## Calculated mean nearest-neighbour distance, maximum zone-centre phonon frequency without LO shift and minimum optical phonon frequency for crystals of space group P-3m1 that contain carbon

The mean nearest-neighbour distance, maximum zone-centre phonon frequency without LO shift and minimum optical phonon frequency shown for these 9 crystals of space group P-3m1 that contain carbon come from PET-OMat-S calculations run in UPET. The mean atomic mass is not a calculated result but follows from the formula.

```
crystal      mean atomic mass (u)  mean nearest-neighbour distance (Å)  max. phonon at Γ, no LO shift (cm⁻¹)  min. optical phonon at Γ (cm⁻¹)
Zr2HfCN2                       67                               2.2744                                 589.3                            101.2
Hf3CN2                         96                               2.2668                                 605.3                             94.8
TiMo2CN2                       47                               2.1363                                 606.9                            -34.7
HfTaAlC                       100                               2.3843                                 640.1                             54.1
Ti3Ta3Al2C4                    66                               2.2667                                 643.6                             53.5
Hf2TaC3                        96                               2.2790                                 650.1                            103.0
VCr5C4                         36                               1.9649                                 654.0                            -90.8
Zr3Al2W3C4                     77                               2.2998                                 662.8                             49.9
Hf3SnC2                       113                               2.0681                                1107.8                           -152.1
```

The minimum optical phonon frequency and the mean nearest-neighbour distance mostly rise together across the table. Hf3CN2 runs against this: its minimum optical phonon frequency is higher than that of Zr3Al2W3C4 (94.8 cm⁻¹ against 49.9 cm⁻¹), yet its mean nearest-neighbour distance is smaller (2.2668 Å against 2.2998 Å). The largest mean nearest-neighbour distance is found for HfTaAlC and the smallest for VCr5C4, with 2.3843 Å and 1.9649 Å.

Negative entries in the phonon table stand for imaginary frequencies. An imaginary frequency indicates that the structure, as given, is not stable.